## Summary of longitudinal speed of sound, shear modulus, maximum zone-centre phonon frequency without LO shift and mean nearest-neighbour distance for crystals of space group C2/m

For 9 crystals of space group C2/m, the longitudinal speed of sound, shear modulus, maximum zone-centre phonon frequency without LO shift and mean nearest-neighbour distance were calculated in MACE with MACE-MPA-0, and the table collects the results.

```
crystal    longitudinal speed of sound (km/s)  shear modulus (GPa)  max. phonon at Γ, no LO shift (cm⁻¹)  mean nearest-neighbour distance (Å)
NaSn2BiO6                               3.907                   28                                 688.7                               2.0743
Zr3Nb2O10                               7.663                   85                                 587.8                               2.1877
Cs2CuAuO2                               2.217                    6                                 573.9                               2.2679
Ti2Ta4N3                                5.903                  110                                 572.2                               2.1299
Zr5CN4                                  7.990                  150                                 522.6                               2.2946
Hf3CrN4                                 5.343                   98                                 510.8                               2.1896
Li2ScAsS4                               5.927                   35                                 321.9                               2.5983
Ta2Nb3As5                               4.707                   49                                 236.7                               2.5873
Ni3Cu2Sn2                               3.713                   18                                 231.6                               2.4830
```

On the whole, the longitudinal speed of sound rose with the shear modulus, though not in every case. Ti2Ta4N3 and Zr3Nb2O10 went against this. Ti2Ta4N3 had the higher shear modulus, 110 GPa against 85 GPa, but its longitudinal speed of sound, 5.903 km/s, was lower than the 7.663 km/s of Zr3Nb2O10. At the top of the range in shear modulus stood Zr5CN4 with 150 GPa, and at the bottom Cs2CuAuO2 with 6 GPa. For the crystals that contain nitrogen, 3 in all, the mean shear modulus came to 119 GPa. The others averaged 37 GPa.